**Table of work function and density of states near the Fermi level for films with (11-20) faces**

Listed here are 13 films with (11-20) faces with their work function and density of states near the Fermi level, calculated at the PBE level using GPAW. I took the structures from an earlier relaxation with LDA.

\begin{tabular}{lrrrr}
\hline
crystal & crystal structure & film & work function (eV) & DOS within 0.2 eV of the Fermi level (states/eV per atom) \\
\hline
AuPd(11-20) & R-3m & 8.4 Å & 5.0 & 0.94 \\
Zr2NbB6(11-20) & – & 9 Å, Nb at the surface & 4.8 & 0.29 \\
PtBi(11-20) & NiAs type & 6.5 Å & 4.5 & 0.56 \\
TaNb2N3(11-20) & – & 9 Å, Ta at the surface & 4.5 & 0.55 \\
GaInTe2(11-20) & R-3m & 8.3 Å & 4.5 & 0.35 \\
SiSn2C(11-20) & R3m & 7.7 Å & 4.3 & 0.33 \\
Zr2TiB6(11-20) & – & 9 Å, Ti at the surface & 4.5 & 0.47 \\
Zr2HfB6(11-20) & – & 9 Å, Hf at the surface & 4.3 & 0.46 \\
TaNbC2(11-20) & P-6m2 & 7.3 Å & 4.1 & 0.51 \\
TiS(11-20) & WC type & 11.2 Å & 3.5 & 0.81 \\
ZrB2(11-20) & – & 9 Å, Zr at the surface & 3.9 & 0.43 \\
NbN(11-20) & – & 9 Å, Nb at the surface & 4.1 & 0.56 \\
Ag2F(11-20) & CdI2 type & 7.2 Å & 4.3 & 0.14 \\
\hline
\end{tabular}

In this table, the work function and the density of states near the Fermi level show no clear relation to each other. AuPd(11-20) has the highest density of states near the Fermi level in the table, at 0.94 states/eV per atom, while Ag2F(11-20) has the lowest, at 0.14 states/eV per atom.